**The density of states near the Fermi level and bulk modulus of crystals with the Heusler structure**

The density of states near the Fermi level and bulk modulus of 9 crystals with the Heusler structure are listed below. They were computed with CP2K 2026.2, using rev-vdW-DF2.

| crystal | DOS within 0.2 eV of the Fermi level (states/eV per atom) | bulk modulus (GPa) |
|---|---|---|
| LiIn2Ir | 0.382 | 105 |
| Mg2ZnAg | 0.273 | 57 |
| Zr2ZnPd | 1.390 | 126 |
| Sc2ZnPd | 0.650 | 98 |
| Hf2ZnPd | 1.247 | 136 |
| LiPd2Sn | 0.422 | 105 |
| LiPd2Ge | 0.465 | 121 |
| LiIn2Rh | 0.396 | 91 |
| LiPd2Sb | 0.437 | 104 |

Crystals with a higher density of states near the Fermi level mostly have a higher bulk modulus as well. There are exceptions. The tendency fails for Sc2ZnPd and LiIn2Ir. Of the two, Sc2ZnPd has the higher density of states near the Fermi level, with 0.650 states/eV per atom against 0.382 states/eV per atom. But the bulk modulus of Sc2ZnPd is lower: 98 GPa against 105 GPa.

If only the 6 crystals that contain palladium are counted, the mean bulk modulus is 115 GPa. The other crystals give a mean of 84 GPa. At the top of the range in bulk modulus stands Hf2ZnPd, with 136 GPa. At the bottom stands Mg2ZnAg, with 57 GPa.